### Minimum optical phonon frequency and Poisson's ratio of crystals of space group P3m1 that contain sulfur

The table lists minimum optical phonon frequency and Poisson's ratio for 11 crystals of space group P3m1 that contain sulfur. All values were calculated with SevenNet-0 in SevenNet 0.13.0.

| crystal | min. optical phonon at Γ (cm⁻¹) | Poisson's ratio |
|---|---|---|
| Be3HgSe2S2 | 35.99 | 0.30 |
| Hg6SeS5 | 14.99 | 0.38 |
| Zn3BeS4 | 60.21 | 0.31 |
| Mn5HgSe2S4 | 11.96 | 0.45 |
| ZnBeS2 | 113.01 | 0.30 |
| NaCoCuS2 | 72.85 | 0.29 |
| ZnCd2HgS4 | 27.46 | 0.36 |
| Cd5HgSe2S4 | 19.57 | 0.37 |
| Zn3TeS2 | 47.18 | 0.35 |
| Mg5HgSe2S4 | 23.42 | 0.35 |
| CdCu3S4 | 18.36 | 0.41 |

For Mn5HgSe2S4, the Poisson's ratio is 0.45. No other crystal in the table reaches this value. At the other end, NaCoCuS2 has the lowest Poisson's ratio, 0.29. Crystals with a higher minimum optical phonon frequency mostly have a lower Poisson's ratio.

Zn3BeS4 and Be3HgSe2S2 are an example of an exception. Although the minimum optical phonon frequency of Zn3BeS4 is higher, at 60.21 cm⁻¹ against 35.99 cm⁻¹, its Poisson's ratio is higher, at 0.31 against 0.30. Of the crystals in the table, 3 contain beryllium. Their mean Poisson's ratio is 0.30. For the rest the mean is 0.37.